Crystals of space group Cm: formation energy and volume per atom

The numbers in this table are calculated, not measured: formation energy and volume per atom for 12 crystals of space group Cm, from PBEsol runs in VASP.

```
crystal         formation energy (eV/atom)  volume per atom (Å³)
Mg2Al3InO8                          −2.715                10.459
Na4VInO6                            −1.921                14.868
YSc4In2N7                           −1.382                12.043
TiTaNb5N7                           −1.315                10.339
AlGa4BN6                            −0.741                10.238
Ti3TaSi8                            −0.602                14.092
NbW2C3                              −0.222                10.631
AlGa2InSb2AsP                       −0.191                26.229
In2B4P3N3                           −0.130                11.693
AlGa5Sb6                            −0.118                28.685
Al2GaIn3Sb3As3                      −0.116                28.567
GeSnSb4Te8                          −0.049                32.144
```

Of all crystals in the table, GeSnSb4Te8 has the highest formation energy (−0.049 eV/atom) and Mg2Al3InO8 the lowest formation energy (−2.715 eV/atom). In most cases the crystal with the higher formation energy also has the larger volume per atom. Compare NbW2C3 with Na4VInO6: formation energy is −0.222 eV/atom and −1.921 eV/atom, volume per atom is 10.631 Å³ and 14.868 Å³. So NbW2C3 has the higher formation energy but the smaller volume per atom. Mean formation energy: −0.118 eV/atom for the 4 crystals that contain antimony, −1.129 eV/atom for all others.